Below we give the change in volume per atom and distance to the site's neighbours for 9 point defects in crystals that contain niobium, as calculated with SevenNet-0+D3(BJ) in SevenNet.

```
crystal	crystal structure	defect	change in volume (%)	mean distance to neighbours (Å)
TaNb2N3	Cm	Hf-doped, cell of 36 atoms	0.50	2.235
NaLiTaNbO6	R3	Pb-doped, cell of 40 atoms	2.74	2.557
NaLiNbSbO6	R3	Ti-doped, cell of 40 atoms	-0.25	1.990
HfNb3O6	R-3	Ta-doped, cell of 40 atoms	-0.48	2.020
Li2TaNbO6	R3	Ti-doped, cell of 40 atoms	-0.81	1.994
Sc2TaNbO8	P2	Cd-doped, cell of 24 atoms	3.32	2.270
LiNbCl6	R-3	W-doped, cell of 32 atoms	-1.34	2.328
Nb6AsP5	C2	8.33% Ti	-0.41	2.513
LiNbO3	R3c	Ta-doped, cell of 40 atoms	-0.26	2.008
```

Pb-doped NaLiTaNbO6 has the largest distance to the site's neighbours in the table (2.557 Å), and Ti-doped NaLiNbSbO6 has the smallest distance to the site's neighbours (1.990 Å). Across the table, the distance to the site's neighbours gives no clear indication of the change in volume per atom. We split the table into the 6 crystals that contain oxygen and the others. Their mean distance to the site's neighbours is 2.140 Å and 2.359 Å, respectively.